**Density of states near the Fermi level and distance to the site's neighbours of point defects in crystals that contain carbon**

This table lists 7 point defects in crystals that contain carbon. For each one it gives the density of states near the Fermi level and distance to the site's neighbours. All values were calculated with LDA in VASP 6.6.1.

| crystal | crystal structure | defect | DOS within 0.4 eV of the Fermi level (states/eV per atom) | mean distance to neighbours (Å) |
|---|---|---|---|---|
| Co2C | Pnnm | 12.5% P | 0.8 | 2.055 |
| Hf8C5 | R-3m | 12.5% Zr | 0.4 | 2.269 |
| TaVC2 | R-3m | Ti-doped, cell of 28 atoms | 0.4 | 2.148 |
| WMoC2 | P-3m1 | 25% In | 0.3 | 2.306 |
| HfNbCN | R3m | B-doped, cell of 28 atoms | 0.3 | 2.254 |
| Hf3CN2 | P-3m1 | Si-doped, cell of 24 atoms | 0.3 | 2.410 |
| HfTaC2 | R-3m | 7.14% Cl | 0.2 | 2.486 |

For the distance to the site's neighbours, the two ends are HfTaC2 with 7.14% Cl at 2.486 Å and Co2C with 12.5% P at 2.055 Å. The distance to the site's neighbours and the density of states near the Fermi level mostly pull in opposite directions. The crystals with the larger distance to the site's neighbours tend to have the lower density of states near the Fermi level. Here's an exception. The distance to the site's neighbours of Hf8C5 with 12.5% Zr, 2.269 Å, is larger than the 2.254 Å of B-doped HfNbCN. Even so, the density of states near the Fermi level of Hf8C5 with 12.5% Zr is higher: 0.4 states/eV per atom, where B-doped HfNbCN has 0.3 states/eV per atom.